Mean nearest-neighbour distance, density and density of states near the Fermi level of crystals of space group I4/mmm

Calculations with RPBE in GPAW 26.7.0 give the mean nearest-neighbour distance, density and density of states near the Fermi level of the 12 crystals of space group I4/mmm listed here. The mean atomic mass in the table is not a result of the calculations but follows directly from the chemical formula.

| crystal | mean nearest-neighbour distance (Å) | density (g/cm³) | mean atomic mass (u) | DOS within 0.2 eV of the Fermi level (states/eV per atom) |
|---|---|---|---|---|
| BaCu2As2 | 2.7121 | 6.3 | 83 | 0.5 |
| CaPd2As2 | 2.7093 | 6.7 | 81 | 0.4 |
| YRu2Si2 | 2.5550 | 6.8 | 69 | 0.5 |
| LaFe2Si2 | 2.4915 | 6.1 | 61 | 0.8 |
| BaCr2As2 | 2.7211 | 5.7 | 78 | 0.8 |
| SrPd2As2 | 2.7658 | 7.1 | 90 | 0.4 |
| BaRu2P2 | 2.5728 | 6.4 | 80 | 0.4 |
| HfAl3 | 2.8136 | 6.1 | 65 | 0.3 |
| LaNi2P2 | 2.4870 | 6.6 | 64 | 0.4 |
| WGe2 | 2.7163 | 11.6 | 110 | 0.3 |
| BaPd2As2 | 2.7995 | 7.3 | 100 | 0.5 |
| LaPd2Si2 | 2.6430 | 7.1 | 82 | 0.5 |

Among these crystals, the density is highest for WGe2 and lowest for BaCr2As2, at 11.6 g/cm³ and 5.7 g/cm³ respectively. As a rule, the crystals with the higher mean atomic mass are also those whose density is higher. The trend does not hold everywhere. Compared with YRu2Si2, BaCu2As2 has a higher mean atomic mass (83 u against 69 u), but its density is lower (6.3 g/cm³ against 6.8 g/cm³). Each atom of BaCu2As2 occupies 21.99 Å³ on average, while in YRu2Si2 the figure is 17.05 Å³. Because density is the mean atomic mass divided by the volume per atom, this makes BaCu2As2 the less dense of the two, even though its atoms are heavier. The series CaPd2As2 6.7 g/cm³, SrPd2As2 7.1 g/cm³, BaPd2As2 7.3 g/cm³ differs only in one element, taken from successive rows of the same group. The density rises with each step.